## Density, Young's modulus and volume per atom for crystals of four elements

Covered here: 14 crystals of four elements, each with its density, Young's modulus and volume per atom as calculated by Stillinger-Weber in LAMMPS 22 Jul 2025.

| crystal | structure | density (g/cm³) | Young's modulus (GPa) | volume per atom (Å³) |
|---|---|---|---|---|
| ZnHg2SeS2 | I-4m2 | 7.009 | 51.56 | 24.07 |
| Cd3TeSeS | Cm | 5.571 | 72.51 | 28.61 |
| Zn10TeSe3S6 | P1 | 4.625 | 89.47 | 21.74 |
| ZnCd9Hg2S12 | Cm | 5.275 | 93.80 | 24.44 |
| Zn4CdTeSe4 | R3m | 5.481 | 76.01 | 24.77 |
| Cd3HgTe2S2 | P3m1 | 6.121 | 60.88 | 29.07 |
| Cd8Te3Se4S | R3m | 5.724 | 66.89 | 29.55 |
| CdHg5Te3S3 | P3m1 | 7.588 | 47.25 | 29.08 |
| Hg4TeSe2S | Pm | 8.130 | 48.57 | 28.59 |
| Cd7HgSe2S6 | Cm | 5.431 | 90.71 | 25.56 |
| Cd6TeSeS4 | C222 | 5.229 | 85.58 | 26.71 |
| CdHg4Te4S | Cm | 7.615 | 43.33 | 31.78 |
| ZnCd2Hg2Se5 | Imm2 | 6.731 | 64.70 | 26.80 |
| Zn3CdHg2Se6 | Cm | 6.488 | 68.04 | 25.24 |

- Crystals with a higher density mostly have a lower Young's modulus, though there are exceptions.
- Consider ZnCd9Hg2S12 and Zn10TeSe3S6. Although the density of ZnCd9Hg2S12 is higher (5.275 g/cm³ against 4.625 g/cm³), its Young's modulus is higher: 93.80 GPa against 89.47 GPa.
- Among all entries, ZnCd9Hg2S12 shows the highest Young's modulus (93.80 GPa) and CdHg4Te4S the lowest (43.33 GPa).
- Averaged over the 9 crystals that contain mercury, the Young's modulus is 63.20 GPa. For the rest, it is 78.09 GPa.